Table below has 16 crystals that contain aluminium. Columns: shear modulus, Poisson's ratio and density. All values calculated with PET-OMat-S in UPET.

| crystal | shear modulus (GPa) | Poisson's ratio | density (g/cm³) |
|---|---|---|---|
| NbAl10Mo (R-3) | 81 | 0.1967 | 4.0 |
| Al3In3SbAs2P3 (Pm) | 31 | 0.2741 | 4.3 |
| AlB3As4 (P-43m) | 75 | 0.2098 | 4.6 |
| AlInB4N6 (P3m1) | 176 | 0.2061 | 4.6 |
| Al3BiSbAs (P3m1) | 28 | 0.2560 | 4.7 |
| Ca2AlPd2 (Fdd2) | 23 | 0.3161 | 4.8 |
| Al2GaTe3 (C2/m) | 25 | 0.2695 | 5.5 |
| TaNbAl2O8 (Imm2) | 87 | 0.3145 | 5.9 |
| Al6Ni2CuPt (P3m1) | 75 | 0.2550 | 6.0 |
| Al3In2Bi5 (R3m) | 17 | 0.2882 | 6.2 |
| AlRu2O4 (spinel) | 31 | 0.4291 | 6.5 |
| Eu2AlPd2 (Fdd2) | 24 | 0.3219 | 7.8 |
| AlCu4Ag3 (Pmm2) | 26 | 0.3946 | 8.7 |
| TiMnAlPt (F-43m) | 104 | 0.2691 | 9.8 |
| AlWMo (I4mm) | 80 | 0.3158 | 10.8 |
| MgAlPt2 (P2_1) | 47 | 0.3527 | 11.8 |

MgAlPt2 has the highest density in the table, 11.8 g/cm³. NbAl10Mo has the lowest, 4.0 g/cm³. Where the density is higher, the Poisson's ratio is mostly higher as well. One case that does not fit: TiMnAlPt against Ca2AlPd2. The density of TiMnAlPt is higher (9.8 g/cm³ against 4.8 g/cm³). Its Poisson's ratio is lower (0.2691 against 0.3161). Al6Ni2CuPt and Al3In3SbAs2P3 are another exception. Al6Ni2CuPt has the higher density (6.0 g/cm³ against 4.3 g/cm³), but its Poisson's ratio is lower (0.2550 against 0.2741).